### Calculated density of states near the Fermi level and Fermi velocity of crystals that contain iridium

Calculations with r2SCAN in GPAW give the density of states near the Fermi level and Fermi velocity for the 10 crystals that contain iridium in the table below. We did not relax the structures with the same method: that step had already been done with PBE. The mean atomic mass column is read off the formula of each crystal and was not calculated.

```
crystal                DOS within 0.2 eV of the Fermi level (states/eV per atom)  mean Fermi velocity (×10⁵ m/s)  mean atomic mass (u)
Al2CoIr (Heusler)                                                            0.4                             3.4                  76.3
Al2PtIr (P4/mmm)                                                             0.2                             8.7                 110.3
IrTe2 (CdI2 type)                                                            0.6                             5.6                 149.1
KInIr (half-Heusler)                                                         0.8                             3.2                 115.4
InIr (CsCl type)                                                             0.6                             3.2                 153.5
IrMoSi (half-Heusler)                                                        0.7                             3.8                 105.4
Al2RhIr (Heusler)                                                            0.3                             4.7                  87.3
Al2CuIr (P4/mmm)                                                             0.3                             6.7                  77.4
Al2RhIr (P4/mmm)                                                             0.3                             4.6                  87.3
NiCuIr2 (P-6m2)                                                              0.9                             3.3                 126.7
```

The Fermi velocity and the density of states near the Fermi level tend to move in opposite directions: crystals with a higher Fermi velocity usually have a lower density of states near the Fermi level. IrTe2 and Al2RhIr (P4/mmm) go against the tendency. Although the Fermi velocity of IrTe2 is higher (5.6 ×10⁵ m/s versus 4.6 ×10⁵ m/s), its density of states near the Fermi level is higher than that of Al2RhIr (P4/mmm) (0.6 states/eV per atom versus 0.3 states/eV per atom).